Calculations with VASP at the PBEsol level have now been completed for 11 crystals that contain oxygen, and the table gives their volume per atom and density. As for the mean atomic mass, it is given by the formula rather than computed.

| crystal | structure | volume per atom (Å³) | mean atomic mass (u) | density (g/cm³) |
|---|---|---|---|---|
| Al2O3 | Cmc2_1 | 13.3 | 20.4 | 2.55 |
| Li4NbO4 | I4/m | 10.5 | 20.5 | 3.24 |
| ZrO3 | ReO3 type | 17.6 | 34.8 | 3.28 |
| SiO | WC type | 9.5 | 22.0 | 3.84 |
| Sr8ZrTi7O24 | P1 | 12.1 | 37.8 | 5.18 |
| BaGe2O3 | P3m1 | 17.3 | 55.1 | 5.28 |
| Na2HfO3 | P-3m1 | 13.7 | 45.4 | 5.50 |
| ZnO | P6_3mc | 11.8 | 40.7 | 5.71 |
| SrCoO3 | cubic perovskite | 10.8 | 38.9 | 6.00 |
| Zn3SnO | Pm-3m | 15.5 | 66.2 | 7.08 |
| Ba4ZrHf3O12 | C2/c | 14.4 | 68.4 | 7.88 |

As a rule, a higher density goes along with a higher mean atomic mass in this table. Against this trend, SrCoO3 has a higher density than BaGe2O3 (6.00 g/cm³ and 5.28 g/cm³), but its mean atomic mass of 38.9 u is lower than the 55.1 u of BaGe2O3. Despite heavier atoms, BaGe2O3 is less dense than SrCoO3. Each atom of BaGe2O3 occupies 17.3 Å³, each of SrCoO3 only 10.8 Å³, and with density being mean atomic mass over volume per atom, this explains the result. For density, the range runs from 2.55 g/cm³ for Al2O3 up to 7.88 g/cm³ for Ba4ZrHf3O12.